**Table of shortest interatomic distances for crystals of three elements**

We calculated the shortest interatomic distances of 7 crystals of three elements with PBEsol as implemented in the unnamed code, and the values are collected in the table. The mean atomic mass column was determined from the composition alone and did not depend on the calculations.

```
crystal,structure,shortest distance (Å),mean atomic mass (u)
CsGeI3,R3m,2.785,117.25
CsPbCl3,cubic perovskite,2.809,89.29
K2PtBr4,P4/mmm,2.432,84.70
CuIr2S4,spinel,2.283,82.32
NbZn3Ga3,R-3m,2.694,71.17
Rb2MnF5,P4/mmm,1.858,40.11
FeHO2,Pmn2_1,1.071,22.21
```

A tendency was seen for the mean atomic mass to be higher in crystals with a larger shortest interatomic distance. The trend was broken by CsPbCl3 and CsGeI3: although the shortest interatomic distance was larger for CsPbCl3 (2.809 Å) than for CsGeI3 (2.785 Å), the mean atomic mass of CsPbCl3 was lower, at 89.29 u against 117.25 u. Of the crystals in the table, CsPbCl3 had the largest shortest interatomic distance (2.809 Å) and FeHO2 the smallest shortest interatomic distance (1.071 Å).